**Calculated substitution energy, change in volume per atom and distance to the site's neighbours of point defects in crystals that contain titanium**

We begin with a table of 9 point defects in crystals that contain titanium, giving the substitution energy, change in volume per atom and distance to the site's neighbours of each as calculated with r2SCAN in the program VASP 6.6.1.

| crystal | crystal structure | defect | substitution energy (eV) | change in volume (%) | mean distance to neighbours (Å) |
|---|---|---|---|---|---|
| HfTi3N2 | Amm2 | As-doped, cell of 24 atoms | 4.027 | 6.20 | 2.39 |
| Hf2Ti2CN3 | P4/mmm | S-doped, cell of 32 atoms | 0.475 | 3.03 | 2.42 |
| Sr2TiTaO6 | P4/mmm | Hf-doped, cell of 40 atoms | -0.579 | 1.67 | 2.04 |
| TiO2 | I4_1/amd | Pt-doped, cell of 30 atoms | 9.319 | 0.88 | 2.00 |
| TiMo7 | Cmmm | Ta-doped, cell of 32 atoms | 0.141 | 0.46 | 2.74 |
| TiCrN2 | P4/mmm | Fe-doped, cell of 32 atoms | 0.987 | 0.03 | 2.15 |
| Sr2TiRuO6 | P4/mmm | H-doped, cell of 40 atoms | 3.243 | -0.30 | 1.85 |
| TiSi4C5 | Cm | P-doped, cell of 30 atoms | 1.182 | -0.69 | 1.81 |
| TiSiC2 | P3m1 | B-doped, cell of 36 atoms | 3.287 | -1.71 | 1.78 |

Of all the crystals listed, Ta-doped TiMo7 has the largest distance to the site's neighbours (2.74 Å) and B-doped TiSiC2 the smallest (1.78 Å). As a general tendency, where the change in volume per atom is larger, the distance to the site's neighbours is larger too. Compare As-doped HfTi3N2 with Ta-doped TiMo7. The change in volume per atom of As-doped HfTi3N2 is larger (6.20 % against 0.46 %), while its distance to the site's neighbours is smaller (2.39 Å against 2.74 Å). If we group together the 3 crystals that contain nitrogen, their distances to the site's neighbours average 2.32 Å. The other crystals average 2.04 Å.

Each defect is neutral, and its energy is given for atoms exchanged with the pure elements.